I used CP2K 2026.2 with PBE to calculate the maximum atomic spin moment and density of states near the Fermi level of the 8 single layers in this table. The geometries come from an earlier relaxation with PBEsol.

```
crystal     max. spin moment of an atom (μB)  DOS within 0.2 eV of the Fermi level (states/eV per atom)
Sr2FeI2O2                               3.38                                                        0.3
Fe2BiCl                                 2.60                                                        0.5
Fe2SbCl                                 2.49                                                        0.4
Fe2AsCl                                 2.40                                                        0.4
Fe2PCl                                  2.34                                                        0.6
HfVSe4                                  1.52                                                        0.4
HfVSe2S2                                1.41                                                        0.4
ReW2MoSeS7                              0.47                                                        0.4
```

The maximum atomic spin moment and the density of states near the Fermi level do not appear to be related in any clear way here.